Crystals of space group P-3m1 that contain selenium: calculated formation energy, density and maximum atomic spin moment

In the following table you will find 7 crystals of space group P-3m1 that contain selenium together with their formation energy, density and maximum atomic spin moment. All of these numbers were calculated with PBE+D3(BJ) in VASP.

```
crystal    formation energy (eV/atom)  density (g/cm³)  max. spin moment of an atom (μB)
Hf2VSnSe8                     -0.8849             6.88                              1.35
VWSe4                         -0.6235             7.80                              0.84
Re2TeSe2S                     -0.0843             9.64                              0.37
VWSe2S2                       -0.7914             6.92                              0.78
Ti2VSnSe8                     -0.7718             5.77                              1.23
VSn3Se4S4                     -0.4807             5.24                              1.33
VSnSe4                        -0.4385             6.00                              1.33
```

I find the highest density for Re2TeSe2S, 9.64 g/cm³, and the lowest for VSn3Se4S4, 5.24 g/cm³. Crystals with a larger maximum atomic spin moment mostly have a lower density. The tendency does not hold for Hf2VSnSe8 and Ti2VSnSe8. The maximum atomic spin moment of Hf2VSnSe8 is 1.35 μB and that of Ti2VSnSe8 is 1.23 μB, but the density of Hf2VSnSe8, 6.88 g/cm³, is higher than the 5.77 g/cm³ of Ti2VSnSe8. If I take the 4 crystals that contain tin, their densities average 5.97 g/cm³. For the rest of the table the average is 8.12 g/cm³.